For 9 crystals that contain caesium, the band gaps come from calculations with LAK in VASP 6.6.1. The table collects them. All structures come from an earlier relaxation with PBEsol. The calculations do not give the mean atomic mass. It is derived from the formula of each crystal.

\begin{tabular}{lrrr}
\hline
crystal & structure & mean atomic mass (u) & band gap (eV) \\
\hline
Cs4ICl3 & Im-3m & 95.6 & 5.045 \\
CsHSO4 & P2\_1/c & 32.9 & 6.154 \\
CsPH2O4 & P2\_1/m & 28.7 & 5.751 \\
CsHfBr3 & P6\_3/mmc & 110.2 & 0.000 \\
Cs2NiO2 & I4/mmm & 71.3 & 2.156 \\
CsLaZr2Se6 & P-6m2 & 92.8 & 0.000 \\
Cs4I3Cl & Im-3m & 118.5 & 4.583 \\
CsRbTiF6 & P3m1 & 42.2 & 5.634 \\
Cs2VPbCl6 & Fm-3m & 73.7 & 2.104 \\
\hline
\end{tabular}

As a tendency, the mean atomic mass is lower in crystals whose band gap is larger. An exception to the trend: Cs4I3Cl has a larger band gap than CsLaZr2Se6 (4.583 eV against 0.000 eV), but a higher mean atomic mass (118.5 u against 92.8 u). Likewise, Cs4ICl3 and Cs2NiO2 run against the tendency. For Cs4ICl3, the band gap is 5.045 eV and the mean atomic mass is 95.6 u. For Cs2NiO2, the values are 2.156 eV and 71.3 u. So Cs4ICl3 has the larger band gap but the higher mean atomic mass.